Minimum direct gap and Poisson's ratio for a set of crystals that contain sulfur

For 12 crystals that contain sulfur, minimum direct gap and Poisson's ratio were calculated with rev-vdW-DF2 using Quantum ESPRESSO. The results are given below.

| crystal | minimum direct gap (eV) | Poisson's ratio |
|---|---|---|
| WS2 (P6_3/mmc) | 1.8 | 0.208 |
| Al2SeS (R3m) | 2.3 | 0.247 |
| GaInS2 (Cm) | 1.6 | 0.233 |
| SiS2 (Ibam) | 2.9 | 0.315 |
| MoS2 (P6_3/mmc) | 1.7 | 0.217 |
| SnS (Pnma) | 0.9 | 0.242 |
| TiPtSe2S2 (Cm) | 0.6 | 0.263 |
| WS2 (R3m) | 1.9 | 0.212 |
| WMoS4 (P-6m2) | 1.5 | 0.217 |
| AlSiPS (P3m1) | 1.9 | 0.244 |
| PtSnSe2S2 (Cm) | 1.0 | 0.256 |
| AlSnPS (P3m1) | 0.7 | 0.238 |

Of all entries, SiS2 shows the highest Poisson's ratio (0.315) and WS2 (P6_3/mmc) the lowest (0.208). Sorting the entries by minimum direct gap does not produce any clear trend in Poisson's ratio. Of the crystals listed, 3 contain tungsten. Their mean Poisson's ratio is 0.212, against 0.251 for the others.

The results do not address whether each crystal can be made. Not all of them have been made, and some exist only on paper.